This table holds calculated volume per atom, density and minimum direct gap for 10 crystals of space group Pmn2_1. The method was PBEsol, and the program was GPAW 26.7.0.

| crystal | volume per atom (Å³) | density (g/cm³) | minimum direct gap (eV) |
|---|---|---|---|
| CdHgS2 | 25.10 | 6.236 | 0.3 |
| GaInTeS | 24.89 | 5.740 | 1.0 |
| AlInAsP | 23.91 | 4.300 | 0.9 |
| CdAg2GeS4 | 22.28 | 4.929 | 0.5 |
| Si3Ge | 20.77 | 3.136 | 0.5 |
| Zn2GaAgS4 | 20.22 | 4.481 | 1.5 |
| CdCu2GeS4 | 19.46 | 4.697 | 0.4 |
| HfTiO4 | 18.73 | 4.290 | 3.5 |
| AlCuS2 | 18.31 | 3.507 | 0.4 |
| NbAlO4 | 13.12 | 3.879 | 2.6 |

A higher density usually goes with a larger volume per atom in this table. The trend fails for HfTiO4 against Si3Ge. Density: 4.290 g/cm³ and 3.136 g/cm³. Volume per atom: 18.73 Å³ and 20.77 Å³. The volume per atom of HfTiO4 is smaller despite the higher density. Density is the mean atomic mass divided by the volume per atom. With mass in u and volume in Å³, multiplying by 1.6605 gives g/cm³.